# Table of calculated net spin moment per atom and lattice parameter a: crystals of space group Imma

The table below lists the net spin moment per atom and lattice parameter a of 15 crystals of space group Imma. All values were calculated with PBE+U in VASP 6.6.1.

| crystal | net moment per atom (μB) | a (Å) |
|---|---|---|
| KCoCuF5 | 0.25 | 6.14 |
| CaLiFe2F7 | 0.00 | 7.35 |
| MnCrTl2F7 | 0.73 | 7.91 |
| CsMnCrF6 | 0.89 | 7.54 |
| Na2ScNiF7 | 0.00 | 7.42 |
| CsVNiF6 | 0.00 | 7.38 |
| RbFePbF5 | 0.57 | 6.40 |
| CsGaCoF6 | 0.00 | 7.41 |
| LiMnFeO4 | 0.29 | 5.85 |
| Na2LuCoF7 | 0.00 | 7.58 |
| GaFeNiO4 | 0.43 | 5.93 |
| Li2FePdF7 | 0.27 | 7.62 |
| RbCoNiF6 | 0.22 | 7.28 |
| KMnCdF6 | 0.00 | 7.16 |
| TiMnCdO4 | 0.00 | 6.18 |

CsMnCrF6 and Li2FePdF7 have nearly the same lattice parameter a (7.54 Å and 7.62 Å), yet their values of net spin moment per atom differ clearly: 0.89 μB and 0.27 μB. There is no clear connection between the lattice parameter a and the net spin moment per atom of these crystals.